Comparing Debye temperature, elastic constant C12 and elastic constant C44 across crystals of two elements

The table below lists the Debye temperature, elastic constant C12 and elastic constant C44 of 17 crystals of two elements, and every value in it was calculated with PET-MAD-S 1.6 in UPET.

| crystal | structure | elastic Debye temperature (K) | C12 (GPa) | C44 (GPa) |
|---|---|---|---|---|
| Al3Rh | Cu3Au type | 473.43 | 99.28 | 74.4 |
| WN | WC type | 443.33 | 207.89 | 91.5 |
| SrB6 | Pm-3m | 832.03 | 20.81 | 78.0 |
| Al3Cd | P-6m2 | 274.64 | 70.17 | 15.6 |
| SrHg2 | P6/mmm | 136.83 | 39.48 | 12.8 |
| Nb3Te4 | P6_3/m | 229.97 | 36.03 | 54.7 |
| Si7Pb | I-42m | 405.71 | 52.92 | 55.7 |
| SnPb3 | P-4m2 | 124.44 | 19.76 | 16.3 |
| Si5C | P3m1 | 645.86 | 54.31 | 60.4 |
| Ge3Sn | P-4m2 | 258.69 | 26.74 | 35.6 |
| ThAs | CsCl type | 136.81 | 47.19 | 3.2 |
| SiGe5 | P-3m1 | 336.49 | 41.59 | 35.6 |
| SnS2 | Fd-3m | 297.10 | 34.60 | 37.5 |
| TlI | CsCl type | 108.96 | 9.31 | 6.8 |
| Li2Ag | P6/mmm | 247.28 | 22.20 | 9.9 |
| Si9Sn | R3m | 488.37 | 48.07 | 43.1 |
| V4C | Pm-3m | 249.37 | 173.60 | 9.2 |

Reading down the column, we find that the Debye temperature is highest for SrB6, at 832.03 K, and lowest for TlI, at 108.96 K. As a rule of thumb for this table, a higher elastic constant C44 mostly comes with a higher Debye temperature, even if not every pair of crystals follows it. The comparison of Nb3Te4 with Al3Cd goes against the trend. Although Nb3Te4 has the higher elastic constant C44 of the two, 54.7 GPa rather than 15.6 GPa, its Debye temperature is lower: 229.97 K against 274.64 K. It can also help to split the table into groups. The 4 crystals that contain silicon have a mean Debye temperature of 469.11 K, while the rest have a mean of 293.30 K.